Computed defect formation energy and maximum shift of a host atom of point defects in crystals that contain boron

Here I collect 8 point defects in crystals that contain boron and give their defect formation energy and maximum shift of a host atom, each calculated with r2SCAN using VASP.

```json
[
  {"crystal": "InB4Sb4P", "crystal structure": "I-4", "defect": "Sb interstitial, cell of 31 atoms", "defect formation energy (eV)": 5.3, "max. shift of a host atom (Å)": 1.78},
  {"crystal": "BP", "crystal structure": "wurtzite", "defect": "P interstitial, cell of 37 atoms", "defect formation energy (eV)": 9.1, "max. shift of a host atom (Å)": 1.08},
  {"crystal": "MoB2", "crystal structure": "P6/mmm", "defect": "C interstitial, cell of 25 atoms", "defect formation energy (eV)": 4.6, "max. shift of a host atom (Å)": 0.43},
  {"crystal": "B12BiSb2As3P6", "crystal structure": "Pm", "defect": "B vacancy (site 7 of 9), cell of 23 atoms", "defect formation energy (eV)": 0.8, "max. shift of a host atom (Å)": 0.23},
  {"crystal": "GaBP2", "crystal structure": "P3m1", "defect": "P-on-Ga antisite (site 1 of 2), cell of 32 atoms", "defect formation energy (eV)": 2.4, "max. shift of a host atom (Å)": 0.17},
  {"crystal": "Al3B5N8", "crystal structure": "Cm", "defect": "B-on-Al antisite (site 2 of 3), cell of 32 atoms", "defect formation energy (eV)": 0.1, "max. shift of a host atom (Å)": 0.16},
  {"crystal": "ThB6", "crystal structure": "Pm-3m", "defect": "H interstitial, cell of 29 atoms", "defect formation energy (eV)": 1.2, "max. shift of a host atom (Å)": 0.04},
  {"crystal": "RuB2", "crystal structure": "Pmmn", "defect": "H interstitial, cell of 25 atoms", "defect formation energy (eV)": 1.7, "max. shift of a host atom (Å)": 0.03}
]
```

I find the highest defect formation energy for the P interstitial in BP, 9.1 eV, and the lowest for the B-on-Al antisite in Al3B5N8, 0.1 eV. Crystals with a larger maximum shift of a host atom mostly have a higher defect formation energy as well. Compare the B vacancy in B12BiSb2As3P6 with the H interstitial in RuB2. Although the B vacancy in B12BiSb2As3P6 has the larger maximum shift of a host atom, 0.23 Å against 0.03 Å, its defect formation energy of 0.8 eV is lower than that of the H interstitial in RuB2, 1.7 eV.

For these neutral defects, the energies refer to atoms exchanged with the pure elements.